### Band gap, formation energy and volume per atom for a set of crystals of space group I-43m

We have now completed PBEsol calculations in VASP for 11 crystals of space group I-43m, and the table below gives the resulting band gap, formation energy and volume per atom for each of them.

```
crystal    band gap (eV)  formation energy (eV/atom)  volume per atom (Å³)
Li11Co2             0.00                       0.236                 15.84
GaIn3P4             0.00                       0.142                 19.29
AlIn3P4             0.00                       0.097                 19.19
Mg11Co2             0.00                       0.064                 18.97
Zn11Co2             0.00                      -0.101                 13.08
Eu3In4Ni4           0.00                      -0.363                 21.00
Na3SbTe4            0.00                      -0.481                 30.79
Eu3In4Pt4           0.00                      -0.627                 24.14
Na3SbSe4            0.86                      -0.704                 25.31
Na3SbS4             1.85                      -0.775                 22.38
Na3SbO4             2.10                      -1.518                 13.53
```

Among these crystals, Li11Co2 has the highest formation energy, at 0.236 eV/atom, while Na3SbO4 has the lowest, at -1.518 eV/atom. Looking across the table, the formation energy and the band gap mostly move in opposite directions, so that a higher formation energy usually comes with a smaller band gap.